We ran PBE calculations in the unnamed plane-wave code for 15 crystals of three elements. The table gives the resulting shear modulus and Debye temperature for each of them.

| crystal | structure | shear modulus (GPa) | elastic Debye temperature (K) |
|---|---|---|---|
| Sc4GaN5 | I4/mmm | 143 | 807 |
| TaNb3N4 | Pmm2 | 237 | 729 |
| SrNbO3 | cubic perovskite | 81 | 528 |
| YGa3O6 | R3 | 63 | 488 |
| GaInO3 | R32 | 69 | 473 |
| Al2CoCu | Heusler | 63 | 471 |
| MnFeCo6 | Fm-3m | 79 | 449 |
| Mg3HgO4 | P2/m | 57 | 448 |
| GeSn3O8 | P-4m2 | 51 | 418 |
| ZrSnC2 | P3m1 | 58 | 409 |
| Li6BiAs | P4/mmm | 26 | 325 |
| Ga2SbP | P-4m2 | 36 | 307 |
| YTlO3 | R32 | 38 | 306 |
| Sn4AsP3 | Pm-3m | 37 | 293 |
| Hf3TiSe8 | Pmm2 | 8 | 130 |

Of all crystals here, Hf3TiSe8 comes out with the lowest Debye temperature, 130 K. At the other end is Sc4GaN5, with 807 K. In most cases, the crystal with the higher shear modulus also has the higher Debye temperature. This does not hold for MnFeCo6 and YGa3O6. The shear modulus of MnFeCo6 is higher (79 GPa against 63 GPa), but its Debye temperature of 449 K is lower than the 488 K of YGa3O6. YTlO3 and Li6BiAs form a further exception: YTlO3 has the higher shear modulus of the two (38 GPa against 26 GPa), but its Debye temperature is lower than that of Li6BiAs (306 K against 325 K).